The band gap, surface energy, ionisation energy and mean nearest-neighbour distance given here for 19 films that contain cadmium are calculated values, obtained with PBE in Quantum ESPRESSO.

| crystal | crystal structure | film | band gap (eV) | surface energy (J/m²) | ionisation energy (eV) | mean nearest-neighbour distance (Å) |
|---|---|---|---|---|---|---|
| MnCdS2(100) | Pmn2_1 | 4.1 Å | 1.03 | 0.33 | 5.101 | 2.376 |
| Cd4PbSe5(100) | Imm2 | 8.9 Å | 1.30 | 0.22 | 5.179 | 2.673 |
| BeCdHgTe3(11-20) | P3m1 | 8.9 Å | 1.23 | 0.08 | 5.207 | 2.622 |
| CdGeN2(11-20) | R3m | 5.0 Å | 0.36 | 0.75 | 5.254 | 1.905 |
| SrCdGeTe4(100) | P-42m | 4.2 Å | 1.26 | 0.15 | 5.261 | 2.775 |
| Cd5Se2S3(11-20) | R-3m | 4.0 Å | 1.07 | 0.32 | 5.380 | 2.530 |
| Cd6Te5Se(10-10) | P31m | 13.9 Å | 1.21 | 0.17 | 5.384 | 2.774 |
| Cd5Te4S(11-20) | R3m | 6.9 Å | 1.44 | 0.21 | 5.390 | 2.732 |
| MgCd4Te5(100) | Imm2 | 9.3 Å | 1.57 | 0.22 | 5.418 | 2.805 |
| Cd3TeSeS(010) | Imm2 | 8.9 Å | 1.14 | 0.24 | 5.421 | 2.616 |
| CdHg4Se5(100) | I-4m2 | 4.4 Å | 1.18 | 0.11 | 5.444 | 2.614 |
| ZnCdO2(010) | Cm | 6.8 Å | 0.87 | 0.71 | 5.774 | 1.991 |
| MgZn2CdO4(010) | Cm | 8.4 Å | 1.32 | 0.86 | 5.795 | 1.976 |
| CdHgS2(100) | Pmn2_1 | 4.2 Å | 1.83 | 0.18 | 5.921 | 2.476 |
| Zn2CdS3(100) | I-4m2 | 7.9 Å | 1.96 | 0.37 | 5.961 | 2.345 |
| CdS(11-20) | NiAs type | 3.8 Å | 1.91 | 0.11 | 6.326 | 2.644 |
| CdSiO3(100) | C2/m | 13.5 Å | 2.11 | 0.08 | 6.963 | 1.762 |
| Cd2As2O7(110) | C2/m | 11.1 Å | 1.83 | 0.35 | 7.274 | 1.825 |
| CdF2(110) | fluorite | 9.7 Å | 2.68 | 0.51 | 7.323 | 2.330 |

Values of ionisation energy extend from 5.101 eV, calculated for MnCdS2(100), up to 7.323 eV, calculated for CdF2(110). Crystals with a larger band gap tend to have a higher ionisation energy as well. The tendency is not followed by Cd4PbSe5(100) and ZnCdO2(010). Although the band gap of Cd4PbSe5(100) is larger (1.30 eV against 0.87 eV), its ionisation energy is lower than that of ZnCdO2(010) (5.179 eV against 5.774 eV). A similar exception is presented by SrCdGeTe4(100) in comparison with Cd3TeSeS(010). Although a larger band gap is computed for SrCdGeTe4(100) (1.26 eV, against 1.14 eV for Cd3TeSeS(010)), an ionisation energy of 5.261 eV is obtained, which is lower than the value of 5.421 eV for Cd3TeSeS(010). For the 4 crystals that contain oxygen, the mean ionisation energy amounts to 6.452 eV. For all others it is 5.598 eV.